### Computed density of states near the Fermi level, distance to the site's neighbours and change in volume per atom for point defects in crystals that contain copper

Below are the density of states near the Fermi level, distance to the site's neighbours and change in volume per atom of 7 point defects in crystals that contain copper. All values were calculated with PBEsol in the unnamed plane-wave code.

| crystal | crystal structure | defect | DOS within 0.4 eV of the Fermi level (states/eV per atom) | mean distance to neighbours (Å) | change in volume (%) |
|---|---|---|---|---|---|
| Al2Cu3Pt5 | C2/m | Pb-doped, cell of 30 atoms | 0.5 | 2.780 | 2.221 |
| NiCuPdSn | Pmmm | 12.5% Ag | 0.5 | 2.732 | 0.632 |
| Ti2Al2NiCu2Ir | P-4m2 | Zn-doped, cell of 32 atoms | 0.5 | 2.590 | 0.484 |
| Ni2CuAuSn4 | P2/m | Co-doped, cell of 32 atoms | 0.5 | 2.565 | −0.209 |
| Al2Cu | I4/mcm | 6.25% V | 0.4 | 2.554 | 0.723 |
| BaCu6As2 | P4/mmm | Ge-doped, cell of 36 atoms | 0.3 | 2.438 | 0.150 |
| BeCu2GeSe4 | I-42m | P-doped, cell of 32 atoms | 0.3 | 2.216 | −1.086 |

As a tendency, crystals with a larger distance to the site's neighbours also showed a higher density of states near the Fermi level.